# Distance to the site's neighbours, density of states near the Fermi level and change in volume per atom across point defects in crystals that contain tellurium

I ran r2SCAN+D3(BJ) calculations in the unnamed plane-wave code for 9 point defects in crystals that contain tellurium, and the table collects their distance to the site's neighbours, density of states near the Fermi level and change in volume per atom.

```
crystal,crystal structure,defect,mean distance to neighbours (Å),DOS within 0.4 eV of the Fermi level (states/eV per atom),change in volume (%)
In3Te4,R-3m,"Bi-doped, cell of 28 atoms",3.11,0.27,1.159
Hf3Te2,I4/mmm,6.67% Ti,3.05,0.55,-0.818
ZrHfTe2Se2,P2/m,"I-doped, cell of 24 atoms",3.01,0.28,0.258
Zr3PtTe4S4,Pm,"Br-doped, cell of 24 atoms",2.99,0.22,1.472
Zr3Te2,I4/mmm,"Br-doped, cell of 25 atoms",2.87,0.56,-0.723
SiTe2,CdI2 type,4.17% Al,2.76,0.43,0.010
Pt5Te2Se8,P-3m1,"Br-doped, cell of 45 atoms",2.73,0.27,1.164
ZrTe2,CdI2 type,"Cl-doped, cell of 27 atoms",2.73,0.26,-0.653
MoTe2,P2_1/m,12.5% As,2.63,0.36,-3.294
```

Density of states near the Fermi level ranges from 0.22 states/eV per atom for Br-doped Zr3PtTe4S4 up to 0.56 states/eV per atom for Br-doped Zr3Te2. Sorting by density of states near the Fermi level puts the crystals roughly, but not exactly, in order of falling change in volume per atom. I-doped ZrHfTe2Se2 does not fit the trend. Compared with Cl-doped ZrTe2, its density of states near the Fermi level is higher (0.28 states/eV per atom against 0.26 states/eV per atom), while its change in volume per atom is larger (0.258 % against -0.653 %).